Band gap and maximum atomic spin moment across crystals that contain oxygen

Here we report the band gap and maximum atomic spin moment for 7 crystals that contain oxygen, all calculated with r2SCANh using the unnamed code. The calculations start from structures already relaxed with PBE.

```
crystal	structure	band gap (eV)	max. spin moment of an atom (μB)
La2NiSnO6	P2_1/c	3.95	1.71
V2MnFeO7	C2	0.54	4.05
NaMnO2	C2/m	3.40	3.29
La2GaFeO6	R-3	2.88	4.01
La2AlFeO6	R-3	3.15	4.02
La2ScFeO6	R-3	2.94	4.03
La2FeBiO6	R-3	2.00	4.03
```

The maximum atomic spin moment and the band gap tend to move in opposite directions: a larger maximum atomic spin moment usually comes with a smaller band gap. La2AlFeO6 and La2GaFeO6 run against this tendency: La2AlFeO6 has the larger maximum atomic spin moment (4.02 μB against 4.01 μB), yet its band gap is larger (3.15 eV against 2.88 eV).